**Calculated density of states near the Fermi level and density for crystals that contain palladium**

Each of the 12 crystals that contain palladium in the table was calculated with r2SCAN in the unnamed code, and the columns give the density of states near the Fermi level and density that came out.

| crystal | structure | DOS within 0.2 eV of the Fermi level (states/eV per atom) | density (g/cm³) |
|---|---|---|---|
| Sr2MgPd2 | C2/c | 0.417 | 5.3 |
| Sr2ZnPd2 | C2/c | 0.423 | 6.3 |
| CuPdSn8 | C222 | 0.364 | 7.7 |
| AuPdSn8 | C222 | 0.368 | 8.4 |
| HfPdO3 | R-3 | 1.060 | 8.8 |
| Cu2PdH2 | I4/mmm | 0.215 | 8.9 |
| Ni2Pd4Si3 | Amm2 | 0.222 | 8.9 |
| FePd | R-3m | 0.847 | 9.8 |
| In2CuAg4Pd | Pmm2 | 0.302 | 10.1 |
| CuAuPdSn2 | P3m1 | 0.325 | 10.5 |
| LuInPd | P-62m | 0.587 | 10.6 |
| Ni3Pd3Sn2 | Pm | 0.494 | 10.6 |

We looked for a trend between the density of states near the Fermi level and the density here and found none worth stating.